The following table gives calculated minimum direct gap, mean nearest-neighbour distance and energy above the bulk for 6 single layers. The calculations used LDA as implemented in CP2K.

```
crystal       minimum direct gap (eV)  mean nearest-neighbour distance (Å)  energy above the bulk (J/m²)
Sb2As2Te3Se3                     0.46                               2.6135                          0.46
TiAsI                            0.83                               2.5904                          0.32
GaB3AsN3                         0.92                               1.5546                          0.24
Mo2TeSe3                         1.43                               2.5402                          0.24
Ga2SeS                           2.35                               2.3759                          0.16
BiI3                             2.59                               3.0610                          0.14
```

Crystals with a larger minimum direct gap generally have a lower energy above the bulk.